Results for crystals with the Heusler structure: minimum optical phonon frequency, maximum zone-centre phonon frequency without LO shift, density of states near the Fermi level and volume per atom

In this table you will find 17 crystals with the Heusler structure. I computed their minimum optical phonon frequency, maximum zone-centre phonon frequency without LO shift, density of states near the Fermi level and volume per atom with r2SCAN, running GPAW 26.7.0.

| crystal | min. optical phonon at Γ (cm⁻¹) | max. phonon at Γ, no LO shift (cm⁻¹) | DOS within 0.2 eV of the Fermi level (states/eV per atom) | volume per atom (Å³) |
|---|---|---|---|---|
| LiAl2Ir | 208 | 454.86 | 0.371 | 13.578 |
| Li2CdPd | 89 | 400.10 | 0.309 | 14.999 |
| LiPd2Ge | 124 | 393.62 | 0.420 | 13.743 |
| LiGa2Pd | 143 | 353.82 | 0.206 | 14.251 |
| LiPd2As | 96 | 350.05 | 0.488 | 14.233 |
| Al2CoCu | 167 | 337.03 | 0.512 | 12.114 |
| LiCdPd2 | 121 | 328.73 | 0.183 | 15.491 |
| MnAlCu2 | 151 | 281.15 | 0.310 | 13.007 |
| Li2InPb | 65 | 272.18 | 0.295 | 20.723 |
| LiPdSn2 | 70 | 264.45 | 0.436 | 19.102 |
| Sc2ZnIr | 95 | 260.37 | 0.509 | 17.370 |
| LiAg2Sb | 78 | 227.84 | 0.092 | 19.070 |
| TiNbRu2 | 182 | 216.67 | 0.972 | 15.149 |
| TiCo2Bi | −96 | 190.97 | 1.311 | 14.440 |
| YInAu2 | 68 | 149.08 | 0.391 | 20.994 |
| LiSnPb2 | 47 | 142.48 | 0.527 | 26.983 |
| CdAg2Au | 94 | 139.28 | 0.273 | 18.063 |

The volume per atom ranges from 12.114 Å³ for Al2CoCu up to 26.983 Å³ for LiSnPb2. On the whole, crystals with a higher minimum optical phonon frequency have a smaller volume per atom, though the rule is not strict. I would point to LiAg2Sb and TiCo2Bi as a case that goes against this. Although LiAg2Sb has the higher minimum optical phonon frequency (78 cm⁻¹, compared with −96 cm⁻¹), its volume per atom (19.070 Å³) is larger than that of TiCo2Bi (14.440 Å³). If I average the volume per atom over the 3 crystals that contain aluminium, I get 12.900 Å³. For the rest the mean is 17.472 Å³.

Keep in mind how I read this table: any negative phonon frequency is an imaginary one, so the structure it belongs to is not stable in this form.